## Results on minimum direct gap and density for crystals of four elements

Calculations with PBE in Quantum ESPRESSO have now been completed for 18 crystals of four elements, and the table presents the resulting minimum direct gap and density. As a rule, PBE overestimates volumes slightly relative to measurement, which leaves the densities slightly too low.

```
crystal     structure  minimum direct gap (eV)  density (g/cm³)
LaSc3B4O12        R32                     4.31            3.719
VInSi2O8        I-4m2                     1.12            4.648
ZrSnPb2O6         R3m                     2.98            8.166
ZnHgSnTe3        P3m1                     0.42            5.728
RbLaTi2O6      P4/mmm                     1.99            5.581
TlBiSeO          C2/m                     0.51            8.645
KNbCu2Se4        Ama2                     1.45            4.447
CsLiTeO4          I-4                     2.90            3.688
HfTiPb2O6        Imm2                     2.82            8.968
LaGa2BiO6         R32                     2.46            7.993
LaYSc2O6          R32                     3.98            5.238
Ba3ZnP2Te      P4/mmm                     0.74            4.315
AlGa3As2P2         Pm                     1.12            4.187
Ba6GeTeN2       P-6m2                     0.42            5.234
Sr2LiReO6       Fm-3m                     1.90            6.215
ZrTiPb2O6        I4/m                     2.34            8.043
SrLi2Nb2O7     I4/mmm                     2.05            4.574
Ca2SbPO6        Fm-3m                     3.16            4.485
```

No clear relation between minimum direct gap and density is apparent in this table. Taking separately the 13 crystals that contain oxygen, one obtains a mean minimum direct gap of 2.50 eV. The other crystals give a mean of 0.83 eV.